## Crystals of space group R-3m compared by density and Fermi velocity

We calculate the density and Fermi velocity of 7 crystals of space group R-3m. We use revTPSS and run the calculations in VASP 6.6.1. The table below shows the results. No calculation gives the mean atomic mass. We take it from the formula.

```
crystal  density (g/cm³)  mean Fermi velocity (×10⁵ m/s)  mean atomic mass (u)
NaTiS2             3.134                             3.1                    34
CdGeN2             5.424                             2.6                    53
SiSn               4.546                             4.7                    73
NiRh              10.983                             3.5                    81
RhRu              12.472                             6.2                   102
AgSn               8.996                            13.0                   113
PtIr              22.142                             5.0                   194
```

Crystals with a higher mean atomic mass mostly have a higher Fermi velocity as well. An exception is CdGeN2 against NaTiS2. Its mean atomic mass is higher (53 u against 34 u), yet its Fermi velocity is lower (2.6 ×10⁵ m/s against 3.1 ×10⁵ m/s). AgSn has the highest Fermi velocity in the table, at 13.0 ×10⁵ m/s. CdGeN2 has the lowest, at 2.6 ×10⁵ m/s.